**Point defects in crystals that contain barium: defect formation energy and gap between filled and empty levels**

The table lists the defect formation energy and gap between filled and empty levels of 10 point defects in crystals that contain barium. All values were calculated with PBEsol in GPAW 26.7.0.

```
crystal      crystal structure                                              defect  defect formation energy (eV)  gap between filled and empty levels (eV)
Ba2HfTiO6                Fm-3m                        Ba vacancy, cell of 29 atoms                          8.91                                      0.00
Ba2Hf7O16                  R-3          Hf vacancy (6-fold site), cell of 24 atoms                         18.64                                      0.00
BaZrO3        cubic perovskite                        Zr vacancy, cell of 34 atoms                         17.03                                      0.00
Ba3AlAs3                  Cmce                   Cu interstitial, cell of 29 atoms                          0.99                                      0.00
BaSi6N8O                  Imm2  Si vacancy (next to 3 N and 1 O), cell of 31 atoms                         11.62                                      0.00
Ba4Ta2O9                P6_3/m          Ba vacancy (site 3 of 3), cell of 29 atoms                          8.65                                      0.04
BaScIO2                   Cmcm                        Ba vacancy, cell of 29 atoms                          8.51                                      0.74
Ba3SrMo4O16                 P1         O vacancy (site 16 of 16), cell of 23 atoms                          5.19                                      1.22
BaBr2                     Pnma                        Ba vacancy, cell of 23 atoms                          0.48                                      1.73
BaSrTi2O6                   Cm                    O interstitial, cell of 31 atoms                          1.57                                      1.90
```

As a rule, the defect formation energy is lower in the crystals whose gap between filled and empty levels is larger. The rule is not strict. The trend fails for the Ba vacancy in Ba4Ta2O9 and the Cu interstitial in Ba3AlAs3. Their gap between filled and empty levels values are 0.04 eV and 0.00 eV. Their defect formation energy values are 8.65 eV and 0.99 eV. The defect formation energy of the Ba vacancy in Ba4Ta2O9 is higher, although its gap between filled and empty levels is larger.